Crystals of four elements: density, minimum direct gap and mean nearest-neighbour distance

The following table presents calculated values of the density, minimum direct gap and mean nearest-neighbour distance for 9 crystals of four elements. The calculations were performed in VASP 6.6.1 with PBEsol.

```
crystal      structure  density (g/cm³)  minimum direct gap (eV)  mean nearest-neighbour distance (Å)
NaLi3H8N4          I-4             1.27                      2.8                               1.3152
BaNi2As2O8         R-3             5.35                      1.6                               1.8580
YInCu2O4         P-3m1             5.68                      0.8                               1.9159
Zn3Be2TeS4         R3m             4.16                      1.4                               2.2540
Y3Sc3InN7          R3m             5.74                      0.8                               2.3229
Sr2Mg3As2O2     I4/mmm             4.30                      1.3                               2.4497
Pt4Te3SeS4         R3m             7.91                      0.7                               2.4578
Ga3In2As4P       I-4m2             5.26                      0.2                               2.4869
KLaHf2S6        P4/mmm             5.14                      0.7                               2.6380
```

A tendency can be observed for the mean nearest-neighbour distance to be smaller in crystals whose minimum direct gap is larger, though not without exceptions. Compared with YInCu2O4, Sr2Mg3As2O2 has the larger minimum direct gap (1.3 eV against 0.8 eV) and nevertheless the larger mean nearest-neighbour distance (2.4497 Å against 1.9159 Å), contrary to the tendency. The mean nearest-neighbour distance ranges from 1.3152 Å for NaLi3H8N4 to 2.6380 Å for KLaHf2S6.